**Calculated values of mean nearest-neighbour distance, band gap, effective hole mass and effective electron mass, crystals of space group P3m1**

The table lists the mean nearest-neighbour distance, band gap, effective hole mass and effective electron mass of 7 crystals of space group P3m1, calculated with PBE+D3(BJ) in ABINIT.

| crystal | mean nearest-neighbour distance (Å) | band gap (eV) | hole mass (mₑ) | electron mass (mₑ) |
|---|---|---|---|---|
| Mg4I7Br | 2.846 | 3.49 | 0.7 | 0.57 |
| Al2Ga2Te2SeS | 2.514 | 0.72 | 0.3 | 0.17 |
| Ga2TeSe | 2.513 | 0.32 | 0.1 | 0.08 |
| AlGa3Te2SeS | 2.508 | 0.60 | 0.3 | 0.16 |
| Al3GaTe2SeS | 2.506 | 0.69 | 0.3 | 0.44 |
| Ga4TeSe2S | 2.466 | 0.34 | 0.3 | 0.12 |
| CdSiCS | 2.080 | 0.58 | 0.4 | 0.31 |

The largest and smallest values of band gap are found for Mg4I7Br (3.49 eV) and Ga2TeSe (0.32 eV) respectively. The band gap mostly increases along with the effective electron mass, with some exceptions. One exception is Al3GaTe2SeS compared with Al2Ga2Te2SeS. Its effective electron mass of 0.44 mₑ exceeds the 0.17 mₑ of Al2Ga2Te2SeS, while its band gap of 0.69 eV is smaller than the 0.72 eV of Al2Ga2Te2SeS.